The table below gives transverse speed of sound, shear modulus, maximum zone-centre phonon frequency without LO shift and elastic constant C13 for 13 crystals of space group P3m1. All values were obtained from SevenNet-0 calculations carried out in SevenNet 0.13.0.

\begin{tabular}{lrrrr}
\hline
crystal & transverse speed of sound (km/s) & shear modulus (GPa) & max. phonon at Γ, no LO shift (cm⁻¹) & C13 (GPa) \\
\hline
MgNiO2 & 3.79 & 72 & 506.0 & 102 \\
Nb2WCN2 & 3.43 & 120 & 677.9 & 165 \\
ZrTiMoN3 & 2.83 & 58 & 511.6 & 217 \\
Be3HgS4 & 2.72 & 32 & 636.1 & 47 \\
Al3CoNiRh & 2.47 & 41 & 278.6 & 121 \\
AlCuO2 & 2.35 & 25 & 817.6 & 86 \\
Mg4TeSe3 & 2.16 & 16 & 288.3 & 27 \\
Zn3Te2Se & 1.77 & 17 & 197.1 & 30 \\
Al2In4Sb5P & 1.59 & 12 & 309.1 & 33 \\
Mg2HgTe2Se & 1.55 & 12 & 253.3 & 26 \\
ZnCd2HgSe4 & 1.51 & 13 & 194.5 & 32 \\
Co3Pd4Sn4 & 1.40 & 19 & 210.0 & 96 \\
Hg3TeS2 & 1.10 & 9 & 251.0 & 32 \\
\hline
\end{tabular}

In general, the transverse speed of sound is higher where the maximum zone-centre phonon frequency without LO shift is higher, with some exceptions. AlCuO2 runs against this trend. Its maximum zone-centre phonon frequency without LO shift is higher than that of MgNiO2 (817.6 cm⁻¹ against 506.0 cm⁻¹), yet its transverse speed of sound is lower (2.35 km/s against 3.79 km/s).